**Point defects in crystals that contain tungsten compared by change in volume per atom and distance to the site's neighbours**

This table collects 9 point defects in crystals that contain tungsten together with their change in volume per atom and distance to the site's neighbours. The values come from calculations with MACE-MPA-0, run in MACE.

| crystal | crystal structure | defect | change in volume (%) | mean distance to neighbours (Å) |
|---|---|---|---|---|
| WB2 | P6_3/mmc | 3.12% C | -0.6 | 1.6836 |
| WO3 | P4/nmm | 12.5% Nb | 1.0 | 1.9941 |
| Ti3WC4 | R-3m | Mo-doped, cell of 32 atoms | 0.0 | 2.1644 |
| WMoSi3Ge | Amm2 | Cu-doped, cell of 36 atoms | -0.5 | 2.6246 |
| WMoSi4 | P2 | Re-doped, cell of 36 atoms | -0.3 | 2.6252 |
| TaW3Si8 | P4/mmm | Mo-doped, cell of 24 atoms | 0.3 | 2.6439 |
| W7Mo | C2/m | Ta-doped, cell of 24 atoms | 0.6 | 2.7661 |
| W3Mo | Cmmm | 8.33% Zr | 1.8 | 2.8057 |
| Ti3Ir2W3 | Pmm2 | 16.7% Ta | 1.2 | 2.9083 |

Of all the crystals in the table, W3Mo with 8.33% Zr has the largest change in volume per atom, 1.8 %, and WB2 with 3.12% C has the smallest, -0.6 %. As a general tendency, the distance to the site's neighbours is larger where the change in volume per atom is larger. WO3 with 12.5% Nb and Re-doped WMoSi4 go against this. With 1.0 %, WO3 with 12.5% Nb has the larger change in volume per atom (for Re-doped WMoSi4 it is -0.3 %), but the distance to the site's neighbours of WO3 with 12.5% Nb, 1.9941 Å, is smaller than that of Re-doped WMoSi4, 2.6252 Å. The 3 crystals that contain silicon have a mean change in volume per atom of -0.2 %. For the others, the mean is 0.7 %.